Computed defect formation energy, outward shift of the neighbours and maximum shift of a host atom: point defects in crystals that contain bismuth

In this example we computed the defect formation energy, outward shift of the neighbours and maximum shift of a host atom of 11 point defects in crystals that contain bismuth. Every calculation used PBE and was run in the unnamed code.

```
crystal       crystal structure                                                    defect  defect formation energy (eV)  mean outward shift of neighbours (Å)  max. shift of a host atom (Å)
NaTi2BiO6                    R3                Ti vacancy (6-fold site), cell of 29 atoms                         12.60                                 0.290                            0.6
Y2BiO2                   I4/mmm                               O vacancy, cell of 24 atoms                          6.04                                 0.100                            0.1
AgBiAsI                     R3m                        Bi-on-I antisite, cell of 28 atoms                          1.56                                −0.138                            0.2
Bi2Se2O                       –         Se vacancy (1-fold site), sheet, cell of 19 atoms                          1.52                                −1.214                            1.2
AgBiP2Se6                     –  Bi-on-Se antisite (3-fold site), sheet, cell of 30 atoms                          1.11                                 0.003                            0.4
Mg6BiSbAs2                 Fmm2               Mg vacancy (10-fold site), cell of 29 atoms                          1.03                                −0.044                            0.5
PtBi2                      P31m                Bi vacancy (site 3 of 3), cell of 26 atoms                          0.89                                 0.088                            0.2
La4BiSb3                  Pm-3m                       Bi-on-Sb antisite, cell of 32 atoms                          0.42                                 0.028                            0.0
Au2BiSbTe4                   P1                Au vacancy (site 1 of 2), cell of 31 atoms                          0.32                                 0.169                            0.2
Ba3Sr3GaBiO2              P-4m2               Sr vacancy (12-fold site), cell of 29 atoms                          0.31                                 0.276                            0.5
TaNb2BiO10                 Amm2                 O vacancy (site 2 of 6), cell of 27 atoms                         −0.89                                 0.083                            0.7
```

We also compared the maximum shift of a host atom with the outward shift of the neighbours, but in this table the two showed no clear relation. The largest maximum shift of a host atom in the table belonged to the Se vacancy in Bi2Se2O, with 1.2 Å, and the smallest to the Bi-on-Sb antisite in La4BiSb3, with 0.0 Å. It was also useful to average by group. For the 5 crystals that contain oxygen, the mean maximum shift of a host atom came to 0.6 Å, compared with 0.2 Å for the remaining crystals. We kept every defect neutral, and we calculated the defect energies for atoms exchanged with the pure elements.